Data brief: mean nearest-neighbour distance and lattice parameter c of crystals with the rutile structure

The table lists the mean nearest-neighbour distance and lattice parameter c of 15 crystals with the rutile structure, calculated with PBE in Quantum ESPRESSO 7.5. The mean atomic mass column followed directly from each formula and was not calculated.

| crystal | mean nearest-neighbour distance (Å) | mean atomic mass (u) | c (Å) |
|---|---|---|---|
| RuO2 | 1.954 | 44.36 | 3.1184 |
| PbO2 | 2.202 | 79.73 | 3.4506 |
| NbO2 | 2.030 | 41.63 | 2.9189 |
| GeS2 | 2.350 | 45.58 | 3.4647 |
| FeCl2 | 2.443 | 42.25 | 3.5776 |
| SiO2 | 1.774 | 20.03 | 2.6909 |
| TeO2 | 2.187 | 53.20 | 3.4349 |
| SnI2 | 3.202 | 124.17 | 4.7066 |
| TaO2 | 2.023 | 70.98 | 2.8761 |
| VO2 | 1.923 | 27.65 | 2.8394 |
| ZrO2 | 2.116 | 41.07 | 3.2641 |
| NiF2 | 2.022 | 32.23 | 3.0966 |
| PdO2 | 2.002 | 46.14 | 3.2052 |
| GeTe2 | 2.835 | 109.28 | 4.2057 |
| MgO2 | 1.995 | 18.77 | 3.1177 |

Where the lattice parameter c was larger, the mean nearest-neighbour distance was usually larger too. An exception appeared between RuO2 and TaO2. The lattice parameter c was 3.1184 Å for RuO2 and 2.8761 Å for TaO2, but the mean nearest-neighbour distance was 1.954 Å and 2.023 Å, so the mean nearest-neighbour distance of RuO2 was smaller. PdO2 and NbO2 did not follow the tendency either. Although PdO2 had the larger lattice parameter c, 3.2052 Å to 2.9189 Å, its mean nearest-neighbour distance of 2.002 Å was smaller than the 2.030 Å found for NbO2.